## The Young's modulus, formation energy, Debye temperature and mean nearest-neighbour distance of crystals that contain oxygen as calculated

I used SevenNet with SevenNet-0 to calculate the Young's modulus, formation energy, Debye temperature and mean nearest-neighbour distance of 7 crystals that contain oxygen. The table collects the results.

```
crystal,Young's modulus (GPa),formation energy (eV/atom),elastic Debye temperature (K),mean nearest-neighbour distance (Å)
Ca2AuBrO2 (R-3m),56.20,-2.084,244.6,2.3172
SrCaPt3O8 (R3m),105.47,-1.353,313.6,2.1030
CaZr2PbO6 (Amm2),118.09,-2.839,374.5,2.1281
Mg2ZrTiO6 (P4/mmm),158.98,-2.467,571.8,2.0878
ScGa3O6 (R3),193.14,-2.264,552.2,1.9626
GeO2 (C2/m),204.21,-1.627,572.1,1.9150
ScAlO3 (Imma),229.05,-3.234,720.1,1.9343
```

As a rule, the Debye temperature and the Young's modulus rise together in this table, though not in every case. I note Mg2ZrTiO6 and ScGa3O6 as one departure from the rule. The Debye temperature of Mg2ZrTiO6 (571.8 K) is higher than that of ScGa3O6 (552.2 K), and still its Young's modulus, 158.98 GPa, is lower than 193.14 GPa.